What follows is a table of 7 crystals that contain lead together with their mean nearest-neighbour distance and band gap, each value calculated with rev-vdW-DF2 in VASP.

```
crystal            mean nearest-neighbour distance (Å)  band gap (eV)
Si2Pb3C3 (P3m1)                                   2.05          0.000
CdPbS2 (P-6m2)                                    2.60          0.000
ZrPbS3 (R3m)                                      2.61          0.000
CaPbCl4 (P4/nmm)                                  2.79          3.051
SnPbTe2 (Amm2)                                    2.99          0.253
Pb2TeSe (P4/nmm)                                  3.10          0.413
SnPb2Te2Se (P3m1)                                 3.14          0.358
```

The two properties tend to move together: where the band gap is larger, the mean nearest-neighbour distance is usually larger too. One exception is CaPbCl4 compared with SnPb2Te2Se. Although the band gap of CaPbCl4 is larger, at 3.051 eV against 0.358 eV, its mean nearest-neighbour distance of 2.79 Å is smaller than the 3.14 Å of SnPb2Te2Se.